### Crystals with the Heusler structure, computed lattice parameter a, density, degree of spin polarisation near the Fermi level and maximum atomic spin moment

The table lists lattice parameter a, density, degree of spin polarisation near the Fermi level and maximum atomic spin moment for 9 crystals with the Heusler structure, calculated with PBEsol in GPAW.

| crystal | a (Å) | density (g/cm³) | degree of spin polarisation (%) | max. spin moment of an atom (μB) |
|---|---|---|---|---|
| FeCoPt2 | 5.9885 | 15.617 | 82 | 3.0 |
| MnAlPt2 | 6.1311 | 13.605 | 18 | 3.6 |
| Fe2ReSi | 5.7285 | 11.518 | 64 | 1.2 |
| AlCo2W | 5.8258 | 11.041 | 46 | 0.8 |
| MnGaRh2 | 5.9886 | 10.220 | 87 | 3.3 |
| TaMn2Al | 5.9378 | 10.083 | 93 | 1.1 |
| Fe2CoNi | 5.6231 | 8.567 | 80 | 2.7 |
| CrCo2Si | 5.5799 | 7.568 | 98 | 1.9 |
| MnAlNi2 | 5.7205 | 7.072 | 33 | 3.2 |

Of all entries, MnAlPt2 shows the largest lattice parameter a (6.1311 Å) and CrCo2Si the smallest (5.5799 Å). A higher density generally goes with a larger lattice parameter a, though not in every case. The tendency does not hold for Fe2ReSi and MnGaRh2. Despite a higher density (11.518 g/cm³ against 10.220 g/cm³), Fe2ReSi has a smaller lattice parameter a, 5.7285 Å against 5.9886 Å. The 4 crystals that contain manganese have a mean lattice parameter a of 5.9445 Å. The others average 5.7492 Å.